The following densities of states near the Fermi level of 9 crystals of space group I4/mmm that contain nitrogen come from calculations I ran in FLEUR MaX-R8.1 with WC. The crystal structures were relaxed beforehand with PBEsol. I did not calculate the mean atomic mass. It follows from the chemical formula.

| crystal | mean atomic mass (u) | DOS within 0.2 eV of the Fermi level (states/eV per atom) |
|---|---|---|
| Zr2HfCN2 | 67 | 0.256 |
| Hf4NbN5 | 88 | 0.288 |
| ZrHf4N5 | 88 | 0.305 |
| Hf4TiN5 | 83 | 0.341 |
| HfNb2CN2 | 67 | 0.399 |
| Ti2NbN3 | 38 | 0.422 |
| Nb3CN2 | 53 | 0.444 |
| Nb4CN2 | 59 | 0.474 |
| Ti4CN2 | 33 | 0.595 |

Where the density of states near the Fermi level is higher, the mean atomic mass tends to be lower. ZrHf4N5 and Zr2HfCN2 go against this: ZrHf4N5 has the higher density of states near the Fermi level of the two (0.305 states/eV per atom against 0.256 states/eV per atom), yet its mean atomic mass is higher (88 u against 67 u).